### Table of maximum atomic spin moment and gap between filled and empty levels for point defects in crystals that contain oxygen

The maximum atomic spin moment and gap between filled and empty levels shown here for 11 point defects in crystals that contain oxygen come from HSE06 calculations run in VASP 6.6.1. PBEsol was used beforehand to relax the crystal structures.

\begin{tabular}{lrrrr}
\hline
crystal & crystal structure & defect & max. spin moment of an atom (μB) & gap between filled and empty levels (eV) \\
\hline
AlGaO3 & – & Sn-doped, sheet, cell of 35 atoms & 0.191 & 0.555 \\
La2O3 & P-3m1 & P-doped, +1.5\% biaxial strain in the (0001) plane, cell of 30 atoms & 0.344 & 1.108 \\
SnO2 & P4\_2/mnm & Sn vacancy, cell of 23 atoms & 0.556 & 0.000 \\
Ba2SrTi3O9 & Amm2 & 5.56\% N & 0.552 & 2.147 \\
BiFeO3 & R3c & Pb-doped, cell of 30 atoms & 4.108 & 0.306 \\
ZrO2 & P4\_2/nmc & 25\% Ta & 0.730 & 0.842 \\
MoO3 & P2\_1/c & La-doped, cell of 32 atoms & 0.768 & 1.753 \\
GeO2 & P3\_221 & 16.7\% Bi & 0.295 & 1.555 \\
ZnO & Imm2 & 25\% N, −4.5\% biaxial strain in the (110) plane & 0.451 & 0.084 \\
ScAlBi2O6 & R3 & Ge-doped, cell of 30 atoms & 0.341 & 1.372 \\
ZrTiPb2O6 & P4mm & 16.7\% N & 0.611 & 0.000 \\
\hline
\end{tabular}

Gap between filled and empty levels shows no clear dependence on maximum atomic spin moment here. For the Sn vacancy in SnO2, maximum atomic spin moment is 0.556 μB and gap between filled and empty levels is 0.000 eV. For Ba2SrTi3O9 with 5.56% N, maximum atomic spin moment is nearly the same at 0.552 μB, while gap between filled and empty levels is clearly different at 2.147 eV. Of all entries, Pb-doped BiFeO3 has the largest maximum atomic spin moment, at 4.108 μB, and Sn-doped AlGaO3 the smallest, at 0.191 μB.